For each of 7 films that contain ruthenium, the density of states near the Fermi level and work function were calculated using PW91 as implemented in GPAW 26.7.0, and the results are collected in the following table. The atomic positions and cell parameters used were those obtained from a previous PBEsol relaxation.

```
crystal       crystal structure                     film  DOS within 0.2 eV of the Fermi level (states/eV per atom)  work function (eV)
RuPb2(100)               rutile                    6.7 Å                                                      0.570                 4.0
TiRuO4(110)              I4_1md                    9.3 Å                                                      0.575                 6.5
Al2RhRu(110)             P4/mmm                    8.4 Å                                                      0.609                 4.7
AgIrRu(0001)                  –  13 Å, Ag at the surface                                                      0.758                 4.9
IrRu2(0001)           CdI2 type                   13.2 Å                                                      1.162                 5.2
FeIrRu(0001)                  –  13 Å, Fe at the surface                                                      1.215                 4.6
CoIrRu(0001)                  –  13 Å, Co at the surface                                                      1.267                 4.9
```

No clear relation between the work function and the density of states near the Fermi level is apparent in this table.